Below are calculated values of the minimum optical phonon frequency, volume per atom and maximum zone-centre phonon frequency without LO shift for 8 crystals of space group Amm2. The method is SevenNet-l3i5, and the program is SevenNet. The mean atomic mass in the table was not calculated. It is taken from the formula.

| crystal | min. optical phonon at Γ (cm⁻¹) | mean atomic mass (u) | volume per atom (Å³) | max. phonon at Γ, no LO shift (cm⁻¹) |
|---|---|---|---|---|
| Ni4CuAuSn2 | 57 | 92 | 14.2 | 219.69 |
| Ba2Zr2Se5S | -43 | 88 | 28.8 | 331.93 |
| W2Si3Ge | 64 | 87 | 14.1 | 459.73 |
| Sr2Zr2Se5S | -74 | 78 | 27.7 | 344.91 |
| Ca2Zr2Se5S | -96 | 69 | 28.3 | 359.58 |
| KHf2FeO6 | 33 | 55 | 14.0 | 798.05 |
| GeSnO3 | -225 | 48 | 14.1 | 631.43 |
| KCuH2O2 | -503 | 23 | 12.4 | 3797.05 |

Crystals with a higher minimum optical phonon frequency mostly have a higher mean atomic mass as well. There are exceptions. Compare KHf2FeO6 with Sr2Zr2Se5S. The minimum optical phonon frequency is higher for KHf2FeO6 (33 cm⁻¹) than for Sr2Zr2Se5S (-74 cm⁻¹). Still, the mean atomic mass of KHf2FeO6 is lower, at 55 u against 78 u. Of all crystals in the table, W2Si3Ge has the highest minimum optical phonon frequency, at 64 cm⁻¹. The lowest minimum optical phonon frequency belongs to KCuH2O2, at -503 cm⁻¹. In this table, an imaginary frequency is listed as a negative number. Such a frequency shows that the structure is not stable in this form.